### Calculated values of lattice parameter b and lattice parameter a across crystals of space group Pmmm that contain rhodium

The table below lists the lattice parameter b and lattice parameter a of 11 crystals of space group Pmmm that contain rhodium, calculated with PBEsol in GPAW 26.7.0. The mean atomic mass is derived from the formula alone and is included for reference.

```
crystal     b (Å)  mean atomic mass (u)   a (Å)
Al4CoNi2Rh  5.782                 48.39  2.8921
TiAlCoRh    4.145                 59.17  2.9955
Al3CuPtRh   4.167                 73.75  2.8180
FeNiPdRh    3.728                 80.97  3.5830
Zn4Cu2AuRh  5.511                 86.06  3.4741
Lu2CoRhC2   3.777                 89.30  3.5675
Nb2GaRh     4.075                 89.61  2.8198
NbCoAgRh    3.983                 90.65  3.5503
InCuAgRh    3.851                 97.29  3.8213
FeCoPtRh    3.747                103.19  3.6427
TaCoRhRu    3.773                110.97  3.7450
```

There is a broad tendency for a larger lattice parameter a to go with a smaller lattice parameter b. Compare Zn4Cu2AuRh with Nb2GaRh: the former has the larger lattice parameter a, at 3.4741 Å against 2.8198 Å, but its lattice parameter b of 5.511 Å is larger than the 4.075 Å of Nb2GaRh. For the 3 entries that contain aluminium, the mean lattice parameter b comes to 4.698 Å. For all other entries it is 4.056 Å.